### Surface energy, work function and density of states near the Fermi level across films that contain molybdenum

This covers 12 films that contain molybdenum. For each one the table gives surface energy, work function and density of states near the Fermi level, calculated with PBE in GPAW 26.7.0.

| crystal | crystal structure | film | surface energy (J/m²) | work function (eV) | DOS within 0.2 eV of the Fermi level (states/eV per atom) |
|---|---|---|---|---|---|
| W2Mo(010) | Cmmm | 9.5 Å | 3.626 | 4.03 | 1.004 |
| W5Mo(010) | Cmmm | 20.2 Å | 3.260 | 4.84 | 0.578 |
| Nb3Mo4(110) | C2/m | 9.2 Å | 3.014 | 3.75 | 1.034 |
| TaMoN2(11-20) | P6_3/mmc | 4.4 Å | 2.682 | 3.95 | 0.808 |
| PtMo(100) | Pmma | 9.0 Å | 2.252 | 5.10 | 0.969 |
| VMoN2(10-10) | P-3m1 | 9.7 Å | 2.023 | 4.33 | 0.521 |
| MoN(11-20) | WC type | 4.3 Å | 1.999 | 4.07 | 0.761 |
| CoMo2S4(001) | C2/m | 16.1 Å | 1.916 | 5.02 | 0.604 |
| Mo3Si4Ge2(001) | C2/m | 12.4 Å | 1.753 | 4.51 | 0.476 |
| TiMoGe2(010) | P-6m2 | 7.6 Å | 1.610 | 3.99 | 0.858 |
| MoP2(100) | C2/m | 7.4 Å | 1.468 | 4.66 | 0.474 |
| ReMoTe2S2(110) | Imm2 | 5.1 Å | 0.450 | 4.63 | 0.403 |

The highest surface energy in the table belongs to W2Mo(010) (3.626 J/m²). The lowest belongs to ReMoTe2S2(110) (0.450 J/m²). There is a rough trend. A higher surface energy mostly comes with a higher density of states near the Fermi level. The trend breaks for W5Mo(010) and TiMoGe2(010). Their surface energies are 3.260 J/m² and 1.610 J/m², their densities of states near the Fermi level 0.578 states/eV per atom and 0.858 states/eV per atom. So W5Mo(010) has the higher surface energy but a lower density of states near the Fermi level.